Using LAMMPS at the EAM level, the longitudinal speed of sound and elastic constant C44 were obtained for 9 crystals of three elements. They are listed below.

```
crystal           longitudinal speed of sound (km/s)  C44 (GPa)
Al2CoCu2 (R3m)                                   4.6       30.1
FeCoPd (P3m1)                                    4.9       47.0
Co2NiCu (R3m)                                    5.3       57.8
TaAl10Cu (R-3)                                   5.1       17.3
CoNiCu (P3m1)                                    5.3       60.0
Co2NiCu (P4/mmm)                                 5.4      105.3
Ni2CuPt (P3m1)                                   4.2       45.7
CoNiPd2 (P3m1)                                   4.8       43.5
Co10NiAg (P3m1)                                  5.2       54.3
```

On the whole, the longitudinal speed of sound is higher where the elastic constant C44 is higher. Ni2CuPt and TaAl10Cu go against this: Ni2CuPt has the higher elastic constant C44 (45.7 GPa against 17.3 GPa), yet its longitudinal speed of sound is lower (4.2 km/s against 5.1 km/s). Co2NiCu (P4/mmm) has the highest elastic constant C44 in the table (105.3 GPa) and TaAl10Cu the lowest (17.3 GPa).